## Crystals of space group I4/mmm that contain bismuth: density and maximum zone-centre phonon frequency without LO shift

For this comparison I took 12 crystals of space group I4/mmm that contain bismuth and calculated their density and maximum zone-centre phonon frequency without LO shift with PET-OMAD-S, using UPET 0.3.1.

| crystal | density (g/cm³) | max. phonon at Γ, no LO shift (cm⁻¹) |
|---|---|---|
| BaCaPd4Bi4 | 9.4 | 183.3 |
| Zr4Bi4C | 7.1 | 349.2 |
| SrSnBi2 | 8.6 | 124.5 |
| Ca4Bi2O | 5.5 | 317.7 |
| Bi4Sb | 10.9 | 75.2 |
| GaTl5Bi6 | 11.3 | 85.5 |
| La2Bi | 8.2 | 141.7 |
| InTl5Bi6 | 11.3 | 83.3 |
| Y2BiO2 | 7.1 | 531.8 |
| Ca2Bi | 5.0 | 216.4 |
| AlTl5Bi6 | 11.0 | 112.7 |
| Sr2Bi | 5.6 | 138.6 |

The 3 crystals that contain thallium have a mean density of 11.2 g/cm³, the others one of 7.5 g/cm³. The density and the maximum zone-centre phonon frequency without LO shift largely move against each other: the higher the one, the lower the other, as a rule. The rule does not hold for Y2BiO2 compared with Ca2Bi. Its density is higher (7.1 g/cm³ versus 5.0 g/cm³), but its maximum zone-centre phonon frequency without LO shift is higher (531.8 cm⁻¹ versus 216.4 cm⁻¹).